**Calculated Debye temperature and shear modulus for crystals of space group P2_1/c**

For 10 crystals of space group P2_1/c, the table gives the Debye temperature and shear modulus as calculated with PBE in VASP.

| crystal | elastic Debye temperature (K) | shear modulus (GPa) |
|---|---|---|
| GeS2O6 | 422.36 | 29.5 |
| HfO2 | 460.72 | 98.8 |
| FeTeS | 406.89 | 70.1 |
| RuAs4 | 380.27 | 65.7 |
| TaPO | 282.30 | 36.4 |
| HfGeO4 | 549.09 | 106.9 |
| RuSb4 | 212.28 | 26.6 |
| HgSb4 | 117.16 | 8.7 |
| WMoC | 506.69 | 162.0 |
| ZrGeO4 | 623.81 | 99.2 |

- For the shear modulus, the extremes are WMoC at 162.0 GPa and HgSb4 at 8.7 GPa.
- In most cases, a crystal with a higher shear modulus also has a higher Debye temperature.
- RuAs4 goes against this tendency. Its shear modulus is higher than that of GeS2O6 (65.7 GPa against 29.5 GPa), yet its Debye temperature, 380.27 K, is lower than the 422.36 K of GeS2O6.